Calculated effective electron mass, minimum direct gap and effective hole mass of crystals that contain indium

The values in the table come from r2SCAN calculations in GPAW 26.7.0 and give the effective electron mass, minimum direct gap and effective hole mass of 6 crystals that contain indium.

```
crystal           electron mass (mₑ)  minimum direct gap (eV)  hole mass (mₑ)
Rb2KInF6 (Fm-3m)                 0.6                    6.422           2.224
YSc4In3N8 (Pm)                   0.5                    1.412           0.646
Sc3InN4 (C2/c)                   0.4                    1.545           0.608
InAg7O4 (R-3m)                   0.3                    0.894           0.356
AlInCu2Te4 (I-4)                 0.1                    0.950           0.226
In4SeC2S (I-4)                   0.1                    0.809           0.181
```

In most cases, a crystal with a larger effective hole mass also has a larger effective electron mass. The effective hole mass is largest for Rb2KInF6, at 2.224 mₑ, and smallest for In4SeC2S, at 0.181 mₑ.